The table below lists the band gap and formation energy of 10 crystals that contain cadmium, as calculated with r2SCAN in GPAW. The mean atomic mass is included for reference. It is fixed by the formula and does not come from the calculations.

```
crystal,structure,band gap (eV),mean atomic mass (u),formation energy (eV/atom)
NaCdSi,P4/nmm,0.0,54.5,0.08
MgCd3Ge2,Pn-3m,0.0,84.5,-0.02
Cd2SiSnAs4,Ama2,0.0,83.9,-0.16
CdPd2,cubic Laves,0.0,108.4,-0.19
CdP2,P4_32_12,1.7,58.1,-0.20
CdCu2S2,I4/mmm,0.0,60.7,-0.21
Cd2SeS,P-6m2,0.7,84.0,-0.64
CdPb3S4,Pmmm,0.3,107.8,-0.67
Cd2SeS,C2,1.2,84.0,-0.78
Zn2Cd2Se3S,Pm,1.4,78.1,-0.81
```

A mean band gap of 1.1 eV is obtained for the 3 crystals that contain selenium, and one of 0.3 eV for the rest. The formation energy and the band gap are seen to move in opposite directions in most cases, so that crystals with a higher formation energy tend to show a smaller band gap. Exceptions do occur. For CdP2, a formation energy of -0.20 eV/atom is found together with a band gap of 1.7 eV, and for CdPb3S4, a formation energy of -0.67 eV/atom together with a band gap of 0.3 eV. Thus CdP2 has the higher formation energy, but its band gap is larger.